## Table: maximum zone-centre phonon frequency without LO shift, density and lattice parameter a of crystals of space group P6_3/mcm

Below are the maximum zone-centre phonon frequency without LO shift, density and lattice parameter a of 8 crystals of space group P6_3/mcm. All values come from PBE calculations run in the unnamed code.

\begin{tabular}{lrrr}
\hline
crystal & max. phonon at Γ, no LO shift (cm⁻¹) & density (g/cm³) & a (Å) \\
\hline
La5Sn3 & 131 & 6.3 & 9.539 \\
Y5Si3B & 387 & 4.5 & 8.551 \\
Zr5CuPb3 & 223 & 9.5 & 8.784 \\
Y5Si3Ge & 254 & 4.7 & 8.760 \\
La5In3 & 116 & 6.3 & 9.647 \\
Ba6GaN5 & 559 & 5.3 & 7.085 \\
La5Sb3 & 142 & 6.7 & 9.563 \\
La5Pb3 & 117 & 7.7 & 9.632 \\
\hline
\end{tabular}

As a rule, the maximum zone-centre phonon frequency without LO shift falls as the lattice parameter a rises, although individual crystals deviate. Compare La5Sb3 and La5Sn3: the lattice parameter a is 9.563 Å for La5Sb3 and 9.539 Å for La5Sn3, so La5Sb3 has the larger lattice parameter a. Its maximum zone-centre phonon frequency without LO shift is nevertheless higher, at 142 cm⁻¹ against 131 cm⁻¹. The largest and smallest values of maximum zone-centre phonon frequency without LO shift are found for Ba6GaN5 (559 cm⁻¹) and La5In3 (116 cm⁻¹) respectively. A mean maximum zone-centre phonon frequency without LO shift of 126 cm⁻¹ is found for the 4 crystals that contain lanthanum. The other crystals average 356 cm⁻¹. Volumes calculated with PBE are usually slightly larger than measured ones, which makes the densities slightly too low.